Crystals of space group Cmcm: density, mean nearest-neighbour distance and density of states near the Fermi level

Calculated values (PBEsol, VASP) of the density, mean nearest-neighbour distance and density of states near the Fermi level are tabulated for 10 crystals of space group Cmcm. Unlike the other columns, the mean atomic mass is fixed by the formula.

| crystal | density (g/cm³) | mean atomic mass (u) | mean nearest-neighbour distance (Å) | DOS within 0.2 eV of the Fermi level (states/eV per atom) |
|---|---|---|---|---|
| CaCuO2 | 4.55 | 33.91 | 1.99 | 0.172 |
| WS3 | 4.53 | 70.00 | 2.20 | 0.342 |
| BaSi | 4.51 | 82.71 | 2.92 | 0.345 |
| Ni3SiGe | 7.56 | 55.36 | 2.32 | 0.401 |
| NbSi2 | 5.60 | 49.69 | 2.51 | 0.423 |
| WC | 14.76 | 97.93 | 2.13 | 0.425 |
| CaAg | 4.74 | 73.97 | 2.97 | 0.580 |
| LaCoSi2 | 6.05 | 63.50 | 2.49 | 0.614 |
| SrBi | 6.88 | 148.30 | 3.40 | 0.748 |
| SrHg | 7.48 | 144.11 | 3.27 | 0.936 |

SrBi has the largest mean nearest-neighbour distance (3.40 Å) and CaCuO2 the smallest mean nearest-neighbour distance (1.99 Å). The mean nearest-neighbour distance and the density of states near the Fermi level tend to increase together. An exception is BaSi: its mean nearest-neighbour distance is larger than that of WC (2.92 Å against 2.13 Å), yet its density of states near the Fermi level is lower (0.345 states/eV per atom against 0.425 states/eV per atom).